11 films that contain silicon. Columns: band gap, ionisation energy and electron affinity. Values calculated with PBE, run in VASP 6.6.1.

| crystal | crystal structure | film | band gap (eV) | ionisation energy (eV) | electron affinity (eV) |
|---|---|---|---|---|---|
| GeSiC2(110) | I-42d | 6.4 Å, H-capped | 2.58 | 4.898 | 2.32 |
| SrAl2Si2(11-20) | P-3m1 | 8.4 Å | 0.47 | 3.659 | 3.18 |
| Mg6SiGeSn(100) | Imm2 | 9.2 Å | 0.39 | 3.783 | 3.39 |
| Si5Ge(100) | I-4m2 | 7.8 Å, H-capped | 1.21 | 4.722 | 3.51 |
| SiGe(11-20) | P-3m1 | 11.9 Å, H-capped | 0.93 | 4.463 | 3.53 |
| SiO2(100) | P4_2/mnm | 8.5 Å | 4.56 | 8.640 | 4.08 |
| Si5S2O8(001) | – | 9 Å, S at the surface | 2.91 | 7.064 | 4.15 |
| SiGeO4(001) | P2_1/c | 7.0 Å | 2.90 | 7.214 | 4.31 |
| Si3C(100) | Fmm2 | 6.8 Å | 0.60 | 4.946 | 4.35 |
| ZnSiO3(100) | C2/m | 14.9 Å | 1.38 | 6.411 | 5.03 |
| SnSiO4(100) | P-42_1m | 11.3 Å | 1.89 | 7.416 | 5.53 |

Range of electron affinity: from 2.32 eV for GeSiC2(110) to 5.53 eV for SnSiO4(100). In most rows a higher ionisation energy goes with a larger electron affinity. Counterexample: ionisation energy of SiO2(100) is higher than that of ZnSiO3(100) (8.640 eV, 6.411 eV), yet the electron affinity of SiO2(100) is smaller (4.08 eV, 5.03 eV). Ionisation energy is almost the same for GeSiC2(110) and Si3C(100), 4.898 eV and 4.946 eV. Electron affinity differs clearly: 2.32 eV and 4.35 eV. The 5 crystals that contain oxygen average 4.62 eV in electron affinity. The others average 3.38 eV.